Comparing distance to the site's neighbours and change in volume per atom across scandium-doped crystals

To get a feel for how such data can be read, we start from a table of 19 scandium-doped crystals. Their distance to the site's neighbours and change in volume per atom were calculated with rev-vdW-DF2 in VASP.

| crystal | crystal structure | defect | mean distance to neighbours (Å) | change in volume (%) |
|---|---|---|---|---|
| Mo4Te3Se4S | P3m1 | Sc-doped, cell of 36 atoms | 2.74 | 1.2 |
| ZrHf2Se4S2 | P3m1 | Sc-doped, cell of 36 atoms | 2.63 | -1.0 |
| WMoTe4 | P-6m2 | Sc-doped, cell of 24 atoms | 2.85 | 1.5 |
| Hf3SeS5 | P3m1 | Sc-doped, cell of 36 atoms | 2.62 | -0.1 |
| TiS3 | P2_1/m | Sc-doped, cell of 32 atoms | 2.62 | 1.3 |
| HfSnS4 | P3m1 | Sc-doped, cell of 24 atoms | 2.57 | -1.6 |
| TaMoTe4 | P-6m2 | Sc-doped, cell of 24 atoms | 2.84 | 1.5 |
| ZrHfSe4 | P-3m1 | Sc-doped, +1.5% biaxial strain in the (0001) plane, cell of 24 atoms | 2.70 | -1.0 |
| HfTe2 | CdI2 type | Sc-doped, cell of 27 atoms | 2.90 | 0.3 |
| WMoSe2S2 | P3m1 | Sc-doped, cell of 24 atoms | 2.55 | 1.9 |
| TiMoTe4 | P-6m2 | Sc-doped, cell of 24 atoms | 2.85 | 2.2 |
| MoSeS | P-6m2 | Sc-doped, cell of 24 atoms | 2.51 | 1.7 |
| TiMoTe2S2 | P3m1 | Sc-doped, cell of 24 atoms | 2.45 | 1.2 |
| TiPtSe2S2 | P-3m1 | Sc-doped, cell of 24 atoms | 2.57 | 0.2 |
| VS2 | P6_3/mmc | Sc-doped, cell of 24 atoms | 2.49 | 2.8 |
| NbMoTeSe3 | P3m1 | Sc-doped, cell of 24 atoms | 2.75 | 1.3 |
| NbWTe4 | P-6m2 | Sc-doped, cell of 24 atoms | 2.86 | 1.9 |
| TiMoS4 | P-6m2 | Sc-doped, cell of 24 atoms | 2.52 | 2.1 |
| HfTiS4 | P-3m1 | Sc-doped, cell of 24 atoms | 2.54 | 0.8 |

It is worth checking whether the distance to the site's neighbours and the change in volume per atom are related, but in this table there is no clear connection between them. Looking only at the distance to the site's neighbours, we could hardly tell Sc-doped ZrHf2Se4S2 (2.63 Å) from Sc-doped TiS3 (2.62 Å). Their change in volume per atom, on the other hand, is clearly different, with -1.0 % and 1.3 %.